### Computed density of states near the Fermi level, surface energy and mean nearest-neighbour distance in films that contain cobalt

For 10 films that contain cobalt, we collect here the density of states near the Fermi level, surface energy and mean nearest-neighbour distance as obtained from PBE calculations carried out in the unnamed code.

| crystal | crystal structure | film | DOS within 0.2 eV of the Fermi level (states/eV per atom) | surface energy (J/m²) | mean nearest-neighbour distance (Å) |
|---|---|---|---|---|---|
| TiVCo2Si2(100) | Pmn2_1 | 7.2 Å | 1.16 | 2.78 | 2.31 |
| CoW(11-20) | WC type | 5.4 Å | 1.14 | 2.62 | 2.47 |
| CrCoSi2(100) | P2_1 | 4.6 Å | 0.92 | 2.41 | 2.27 |
| AlCo(110) | CsCl type | 10.0 Å | 0.61 | 2.15 | 2.44 |
| Al2CoRh(110) | P4/mmm | 6.2 Å | 0.56 | 1.98 | 2.49 |
| Ti3CoPd2Ge3(110) | Amm2 | 5.3 Å | 0.77 | 1.78 | 2.45 |
| CoCu(100) | C2/m | 16.4 Å | 0.88 | 1.71 | 2.44 |
| CoPtSi4(11-20) | R-3m | 5.8 Å | 0.48 | 1.37 | 2.31 |
| CoNiAs2(11-20) | P-3m1 | 7.2 Å | 0.62 | 0.98 | 2.32 |
| CoNiRuGe6(11-20) | P3m1 | 6.1 Å | 0.59 | 0.93 | 2.43 |

A higher density of states near the Fermi level generally goes along with a higher surface energy in this set. An example of an exception is provided by CoCu(100) and AlCo(110). The density of states near the Fermi level is higher for CoCu(100) (0.88 states/eV per atom) than for AlCo(110) (0.61 states/eV per atom), but the surface energy is lower for CoCu(100), at 1.71 J/m² against 2.15 J/m².

With densities of states near the Fermi level of 0.61 states/eV per atom and 0.62 states/eV per atom, AlCo(110) and CoNiAs2(11-20) are almost alike in this respect, but their surface energies, 2.15 J/m² and 0.98 J/m², are clearly apart. The highest density of states near the Fermi level in the table belongs to TiVCo2Si2(100) (1.16 states/eV per atom), and the lowest to CoPtSi4(11-20) (0.48 states/eV per atom).